Calculated effective hole mass and effective electron mass of crystals that contain silicon

The table lists the effective hole mass and effective electron mass of 8 crystals that contain silicon, calculated with optB86b-vdW in VASP. All structures were first relaxed with PBE, a method other than the one used here. The column for mean atomic mass is derived from the formula, not from the calculations.

```
crystal	structure	hole mass (mₑ)	mean atomic mass (u)	electron mass (mₑ)
Hf2SiN4	I-42d	0.968	63.0	0.6
HfSiO4	Pmc2_1	3.323	45.1	0.6
SiGeO4	P2_1	2.886	27.5	0.6
Si9Ge3N16	P1	1.501	24.8	0.5
Si3CO8	C2/m	1.579	18.7	1.9
ZrHf2Si4SnO16	Immm	1.640	39.0	0.6
HfZn2SiO6	R3	3.056	43.3	0.4
ScTaSi2O8	I-4m2	2.574	34.2	1.8
```

The largest effective hole mass in the table belongs to HfSiO4, at 3.323 mₑ, and the smallest effective hole mass to Hf2SiN4, at 0.968 mₑ. The mean atomic mass does not follow the effective hole mass in any clear way here.

Calculations of this kind do not show whether all of these crystals can be made. Some of them exist only on paper.